Point defects in crystals that contain oxygen compared by change in volume per atom and distance to the site's neighbours

The table lists the change in volume per atom and distance to the site's neighbours of 9 point defects in crystals that contain oxygen, calculated with PBEsol in VASP 6.6.1.

| crystal | crystal structure | defect | change in volume (%) | mean distance to neighbours (Å) |
|---|---|---|---|---|
| MgO | wurtzite | Al-doped, cell of 36 atoms | 0.6 | 1.8125 |
| CuCrO2 | C2/m | Sn-doped, cell of 32 atoms | 4.0 | 2.0907 |
| GaInO3 | R32 | 16.7% N | 1.7 | 2.1069 |
| ZnGa2O4 | spinel | Au-doped, cell of 28 atoms | 2.9 | 2.1326 |
| HfTiPb2O6 | R3m | 25% Ag | -3.0 | 2.2418 |
| GaCuO2 | P6_3/mmc | 25% F | 7.9 | 2.2680 |
| WSb2O6 | P-1 | Cl-doped, cell of 36 atoms | 4.0 | 2.3874 |
| Ba2SrTi3O9 | P4mm | 11.1% Cl | 12.2 | 2.6552 |
| Ba3SrNb2O9 | P-3m1 | La-doped, cell of 30 atoms | -1.2 | 2.8437 |

In this table, the change in volume per atom and the distance to the site's neighbours show no clear relation.